# Films that contain iron: maximum atomic spin moment, density of states near the Fermi level and work function

The following table contains calculated values of the maximum atomic spin moment, density of states near the Fermi level and work function for 19 films that contain iron. The calculations were carried out in VASP with LDA. Prior to these calculations, all structures were relaxed with PBEsol.

| crystal | crystal structure | film | max. spin moment of an atom (μB) | DOS within 0.2 eV of the Fermi level (states/eV per atom) | work function (eV) |
|---|---|---|---|---|---|
| Al3Fe2(001) | I4/mmm | 14.2 Å | 0.0 | 0.81 | 3.392 |
| VFe(110) | CsCl type | 6.0 Å | 0.0 | 1.06 | 4.826 |
| AlFe(110) | CsCl type | 8.0 Å | 1.7 | 1.11 | 4.798 |
| AlFe4Si2(001) | – | 10 Å, Si at the surface | 1.9 | 0.63 | 4.611 |
| RbFeS2(001) | C2/c | 7.2 Å | 2.1 | 0.68 | 4.675 |
| FeSn(10-11) | – | 8 Å, Sn at the surface | 2.1 | 1.11 | 4.723 |
| LiTiFePt(110) | F-43m | 6.2 Å | 2.1 | 1.07 | 4.146 |
| Fe4Sn3Pb(10-11) | – | 8 Å, Pb at the surface | 2.2 | 1.09 | 4.432 |
| FeB(001) | Pnma | 4.0 Å | 2.2 | 0.58 | 5.129 |
| GaFe3(110) | Fm-3m | 8.0 Å | 2.4 | 0.98 | 5.045 |
| Fe3Si(110) | Fm-3m | 5.9 Å | 2.5 | 1.03 | 5.119 |
| Fe2Co(010) | – | 8 Å, Fe at the surface | 2.6 | 1.13 | 5.207 |
| Fe3Pt(111) | Cu3Au type | 8.5 Å | 2.7 | 1.35 | 5.277 |
| FeCo(010) | Cmmm | 10.0 Å | 2.7 | 1.12 | 5.278 |
| Fe2NiPt(110) | Pmmm | 8.5 Å | 2.8 | 1.00 | 5.390 |
| Fe2CoNi(110) | P4/mmm | 4.1 Å | 2.8 | 0.94 | 5.122 |
| FePt(110) | P4/mmm | 9.5 Å | 3.0 | 0.95 | 5.291 |
| Mn2FeSn(100) | Ama2 | 4.2 Å | 3.1 | 1.30 | 4.771 |
| FeRh(110) | CsCl type | 8.4 Å | 3.1 | 1.12 | 5.193 |

Crystals with a larger maximum atomic spin moment mostly have a larger work function as well. An exception is found in Mn2FeSn(100) and Fe2Co(010): Mn2FeSn(100) has the larger maximum atomic spin moment of the two (3.1 μB against 2.6 μB), yet its work function is smaller than that of Fe2Co(010) (4.771 eV against 5.207 eV). The 3 crystals that contain aluminium have a mean maximum atomic spin moment of 1.2 μB, the others one of 2.4 μB.